Crystals that contain carbon: density and mean nearest-neighbour distance

Below are the density and mean nearest-neighbour distance of 15 crystals that contain carbon. They were calculated with VASP 6.6.1, using LAK. The mean atomic mass required no calculation. It was determined from the formula of each crystal.

<table>
<tr><th>crystal</th><th>structure</th><th>mean atomic mass (u)</th><th>density (g/cm³)</th><th>mean nearest-neighbour distance (Å)</th></tr>
<tr><td>Ta3AlC</td><td>Pm-3m</td><td>116.4</td><td>12.11</td><td>2.331</td></tr>
<tr><td>TiNb2AlC2</td><td>P6_3/mmc</td><td>47.4</td><td>5.85</td><td>2.310</td></tr>
<tr><td>Hf4CN3</td><td>Pm-3m</td><td>96.0</td><td>13.32</td><td>2.287</td></tr>
<tr><td>HfTiC2</td><td>R-3m</td><td>62.6</td><td>9.01</td><td>2.243</td></tr>
<tr><td>TaNb3CN3</td><td>Pmm2</td><td>64.2</td><td>9.45</td><td>2.238</td></tr>
<tr><td>SnC</td><td>zinc blende</td><td>65.4</td><td>6.54</td><td>2.208</td></tr>
<tr><td>TiMoC2</td><td>R-3m</td><td>42.0</td><td>6.69</td><td>2.179</td></tr>
<tr><td>TaC</td><td>P-62m</td><td>96.5</td><td>12.89</td><td>2.177</td></tr>
<tr><td>Ta4PtSnC4</td><td>P3m1</td><td>108.6</td><td>11.06</td><td>2.162</td></tr>
<tr><td>Ti4CN3</td><td>Pm-3m</td><td>30.7</td><td>5.15</td><td>2.147</td></tr>
<tr><td>TiVC2</td><td>R-3m</td><td>30.7</td><td>5.26</td><td>2.119</td></tr>
<tr><td>Mo6C5</td><td>C2/m</td><td>57.8</td><td>8.21</td><td>2.076</td></tr>
<tr><td>V4CN3</td><td>Cmmm</td><td>32.2</td><td>5.97</td><td>2.042</td></tr>
<tr><td>Si3SnC4</td><td>P-43m</td><td>31.4</td><td>4.43</td><td>1.949</td></tr>
<tr><td>TiCrSiC3</td><td>P3m1</td><td>27.3</td><td>3.81</td><td>1.946</td></tr>
</table>

Ta3AlC had the largest mean nearest-neighbour distance in the table (2.331 Å), and TiCrSiC3 had the smallest mean nearest-neighbour distance (1.946 Å). A larger mean nearest-neighbour distance generally went together with a higher mean atomic mass.

TiNb2AlC2 was an exception when compared with Ta4PtSnC4. Its mean nearest-neighbour distance was larger, 2.310 Å against 2.162 Å, and yet its mean atomic mass was lower, 47.4 u against 108.6 u. TiMoC2 and TaC had nearly the same mean nearest-neighbour distance (2.179 Å and 2.177 Å), but their mean atomic mass differed clearly (42.0 u against 96.5 u).